This file covers 14 point defects in crystals that contain oxygen. Their maximum shift of a host atom, defect formation energy and gap between filled and empty levels are results of calculations with LDA in SIESTA 5.4.2, not measured values.

| crystal | crystal structure | defect | max. shift of a host atom (Å) | defect formation energy (eV) | gap between filled and empty levels (eV) |
|---|---|---|---|---|---|
| WMoO4 | P-6m2 | Mo vacancy, cell of 23 atoms | 0.1 | 7.01 | 0.00 |
| Li3ClO | Pm-3m | Cl vacancy, cell of 39 atoms | 0.0 | 5.46 | 0.00 |
| ZrO2 | Ccce | Zr vacancy, +2% biaxial strain in the (110) plane, cell of 23 atoms | 0.4 | 17.16 | 0.14 |
| TiO2 | P6_222 | O interstitial, cell of 28 atoms | 0.5 | 0.47 | 2.48 |
| MgZnO2 | Cm | O vacancy (site 5 of 6), cell of 23 atoms | 0.2 | 5.10 | 2.14 |
| Ba3Zr2O7 | I4/mmm | O vacancy (site 2 of 3), cell of 23 atoms | 0.0 | 7.06 | 0.00 |
| HfSnO4 | Cmmm | Sn-on-Hf antisite, cell of 24 atoms | 0.0 | 6.33 | 2.01 |
| SiGeO4 | Cmmm | Si-on-Ge antisite, −2.25% biaxial strain in the (001) plane, cell of 24 atoms | 0.1 | -3.68 | 3.19 |
| HfWO5 | C2/m | Hf interstitial, cell of 29 atoms | 0.8 | -3.77 | 0.00 |
| Zn4SiGeO8 | I-4 | Zn interstitial, cell of 29 atoms | 2.3 | 2.46 | 1.42 |
| SrBi2O6 | P-31m | Bi interstitial, cell of 28 atoms | 2.0 | -1.55 | 0.00 |
| Zn3GeO4 | R3m | Zn vacancy (3-fold site), cell of 31 atoms | 1.8 | 1.69 | 0.79 |
| Mg2ZnCdO4 | P3m1 | Zn interstitial, cell of 33 atoms | 1.2 | 1.69 | 0.54 |
| SiSn3O8 | Cmmm | H interstitial, cell of 25 atoms | 0.4 | 0.24 | 0.00 |

In this table, the defect formation energy and the gap between filled and empty levels show no clear relation.

The energies listed refer to neutral defects, for which atoms are exchanged with the pure elements.